Results for arsenic-doped crystals: distance to the site's neighbours, change in volume per atom and substitution energy

The table lists the distance to the site's neighbours, change in volume per atom and substitution energy of 9 arsenic-doped crystals, calculated with r2SCAN in the unnamed plane-wave code.

```
crystal     crystal structure                      defect  mean distance to neighbours (Å)  change in volume (%)  substitution energy (eV)
Au                        fcc  As-doped, cell of 27 atoms                           2.9247                   0.5                       0.7
ThLaPt4Si4               Cmmm  As-doped, cell of 30 atoms                           2.8708                   2.8                      -0.4
InP                 rock salt  As-doped, cell of 54 atoms                           2.8084                   0.4                      -0.1
SnS                      Pnma  As-doped, cell of 32 atoms                           2.7170                  -0.8                       1.7
Si5Ge6Pb                 P3m1  As-doped, cell of 36 atoms                           2.6033                   0.3                      -0.1
NiSi2                fluorite  As-doped, cell of 24 atoms                           2.5370                   5.2                       4.6
UOs2Si2                I4/mmm  As-doped, cell of 40 atoms                           2.4516                   0.4                       0.6
NbN                 NiAs type  As-doped, cell of 36 atoms                           2.3977                   3.7                       5.6
SnO2                     Pbcn  As-doped, cell of 24 atoms                           2.2856                   8.9                       7.1
```

For As-doped SnO2, a substitution energy of 7.1 eV is obtained, the highest in the table. The lowest, -0.4 eV, is obtained for As-doped ThLaPt4Si4. Crystals with a larger distance to the site's neighbours tend to have a lower substitution energy, though not without exceptions. One departure from this is found for As-doped Au compared with As-doped Si5Ge6Pb. The distance to the site's neighbours is larger for As-doped Au (2.9247 Å against 2.6033 Å), but the substitution energy is higher (0.7 eV against -0.1 eV). Another exception is given by As-doped SnS and As-doped UOs2Si2. Although As-doped SnS has a larger distance to the site's neighbours than As-doped UOs2Si2, 2.7170 Å versus 2.4516 Å, a substitution energy of 1.7 eV is computed for it, which is higher than the 0.6 eV of As-doped UOs2Si2.

Defect energies are given for neutral defects, with atoms exchanged with the pure elements.